Calculations with r2SCAN in the unnamed code supplied the ionisation energy, band gap and electron affinity shown below for 9 films that contain potassium. Before these calculations, the structures were relaxed with PBE.

| crystal | crystal structure | film | ionisation energy (eV) | band gap (eV) | electron affinity (eV) |
|---|---|---|---|---|---|
| K2MgMnF6(110) | C2/m | 12.4 Å | 4.0 | 3.084 | 0.9 |
| K2NaAlAs2(010) | Ibam | 15.1 Å | 2.0 | 1.150 | 0.9 |
| KLaHf2O6(100) | Imm2 | 11.7 Å | 6.2 | 4.212 | 2.0 |
| KBrO3(11-20) | R3m | 12.1 Å | 6.8 | 4.686 | 2.1 |
| K2Au2GeSe4(001) | Fddd | 11.8 Å | 5.2 | 1.858 | 3.3 |
| KSbO3(11-20) | R-3 | 5.5 Å | 6.4 | 2.958 | 3.5 |
| K6Au6Ge3Se8S4(010) | – | 10 Å, S at the surface | 5.3 | 1.830 | 3.5 |
| K6Au6Ge3Te4Se8(010) | – | 10 Å, Te at the surface | 5.3 | 1.557 | 3.7 |
| KSbSe2(001) | P2/c | 6.3 Å | 5.1 | 1.319 | 3.7 |

Crystals with a larger band gap tend to have a higher ionisation energy as well, although the relation is not strict. Compared with K6Au6Ge3Te4Se8(010), K2MgMnF6(110) has the larger band gap (3.084 eV against 1.557 eV) and yet the lower ionisation energy (4.0 eV against 5.3 eV). Among the entries, 3 crystals contain oxygen. Their mean band gap is 3.952 eV, while that of the others is 1.800 eV. No crystal in the table exceeds the band gap of KBrO3(11-20), which is 4.686 eV, and none falls below that of K2NaAlAs2(010), which is 1.150 eV.